### Films with (0001) faces: electron affinity and ionisation energy

For 10 films with (0001) faces, the electron affinity and ionisation energy were calculated with PBE in VASP and are given in the table. Prior to these calculations, the structures had been relaxed with PBEsol.

\begin{tabular}{lrrrr}
\hline
crystal & crystal structure & film & electron affinity (eV) & ionisation energy (eV) \\
\hline
Y2O3(0001) & R-3c & 14.9 Å & 1.2 & 3.4 \\
Mg3P2(0001) & P-3m1 & 13.0 Å & 2.1 & 3.9 \\
Si15Sb2N18(0001) & – & 7 Å, Sb at the surface & 3.7 & 5.2 \\
Si15As2N18(0001) & – & 7 Å, As at the surface & 4.1 & 5.3 \\
Sn3N4(0001) & P6\_3/m & 8.6 Å & 5.6 & 5.7 \\
Si15P2N18(0001) & – & 7 Å, P at the surface & 4.3 & 5.8 \\
Si3N4(0001) & P6\_3/m & 4.4 Å & 4.6 & 5.8 \\
CdSnO3(0001) & R-3 & 10.0 Å & 4.7 & 6.4 \\
In2O3(0001) & P3\_121 & 7.4 Å & 6.0 & 6.8 \\
SnO2(0001) & P3\_221 & 10.4 Å & 5.5 & 7.3 \\
\hline
\end{tabular}

An electron affinity of 6.0 eV is calculated for In2O3(0001), the largest value in the table. The smallest, 1.2 eV, belongs to Y2O3(0001). Crystals with a larger electron affinity tend to have a higher ionisation energy as well.

This does not hold for Sn3N4(0001) and CdSnO3(0001). The electron affinity of Sn3N4(0001) is larger, 5.6 eV against 4.7 eV, while its ionisation energy is lower, 5.7 eV against 6.4 eV. A mean electron affinity of 5.3 eV is found for the 3 crystals that contain tin, compared with 3.7 eV for the rest.